### Band gap and surface energy of films that contain zinc

The following table gives the band gap and surface energy for 7 films that contain zinc. Every entry is the result of a PBEsol calculation performed with the unnamed code.

| crystal | crystal structure | film | band gap (eV) | surface energy (J/m²) |
|---|---|---|---|---|
| ZnSnSbAs(11-20) | R3m | 6.4 Å | 0.0 | 0.56 |
| Y2ZnNiO6(11-20) | R-3 | 10.9 Å | 0.5 | 1.22 |
| MgZnO2(11-20) | R3m | 6.5 Å | 1.9 | 1.21 |
| Mg5Zn2O7(100) | C2/m | 9.4 Å | 2.0 | 1.34 |
| BaSrZn2S2O2(010) | Amm2 | 3.9 Å | 2.7 | 0.55 |
| Mg2Zn3S5(11-20) | R3m | 3.9 Å | 3.1 | 0.45 |
| BaZnF4(010) | Cmc2_1 | 14.6 Å | 4.6 | 0.29 |

A larger band gap goes, in most cases, with a lower surface energy. Consider Mg5Zn2O7(100) and ZnSnSbAs(11-20). The band gap is 2.0 eV for Mg5Zn2O7(100) and 0.0 eV for ZnSnSbAs(11-20), so Mg5Zn2O7(100) has the larger band gap. Its surface energy, however, is higher: 1.34 J/m², as against 0.56 J/m². Of the crystals in the table, BaZnF4(010) has the largest band gap, 4.6 eV, and ZnSnSbAs(11-20) the smallest, 0.0 eV.